The formation energy, elastic constant C13, Young's modulus and lattice parameter a of 13 crystals of space group P4/nmm that contain bismuth, calculated at the PBEsol level with VASP, are listed in the table.

| crystal | formation energy (eV/atom) | C13 (GPa) | Young's modulus (GPa) | a (Å) |
|---|---|---|---|---|
| NbSiBi | -0.29 | 78.3 | 215.31 | 3.7007 |
| AgBiTeO | -0.62 | 53.0 | 90.56 | 4.0633 |
| LiMgBi | -0.40 | 21.8 | 51.57 | 4.3173 |
| NaMgBi | -0.41 | 13.6 | 35.78 | 4.6853 |
| RbZnBi | -0.24 | 12.5 | 26.00 | 4.7911 |
| MgInBi | -0.12 | 17.8 | 23.72 | 4.8665 |
| KMgBi | -0.50 | 12.4 | 33.59 | 4.8701 |
| KCdBi | -0.32 | 13.1 | 27.70 | 4.8745 |
| CsZnBi | -0.26 | 9.8 | 23.73 | 4.8764 |
| InBi | -0.01 | 30.6 | 51.18 | 4.8844 |
| MgTlBi | -0.17 | 19.1 | 27.83 | 4.9159 |
| RbMgBi | -0.50 | 11.5 | 31.33 | 4.9368 |
| CsMgBi | -0.52 | 10.0 | 27.34 | 4.9948 |

The upper end of the Young's modulus range is occupied by NbSiBi (215.31 GPa) and the lower end by MgInBi (23.72 GPa). A broad positive correlation between elastic constant C13 and Young's modulus is observed, with a higher elastic constant C13 mostly going together with a higher Young's modulus. An exception is provided by MgInBi and RbMgBi: MgInBi has the higher elastic constant C13 (17.8 GPa against 11.5 GPa), yet its Young's modulus is lower (23.72 GPa against 31.33 GPa). A steady decline in Young's modulus is observed along the series LiMgBi 51.57 GPa, NaMgBi 35.78 GPa, KMgBi 33.59 GPa, RbMgBi 31.33 GPa, CsMgBi 27.34 GPa, in which one element is exchanged for successively heavier members of the same group.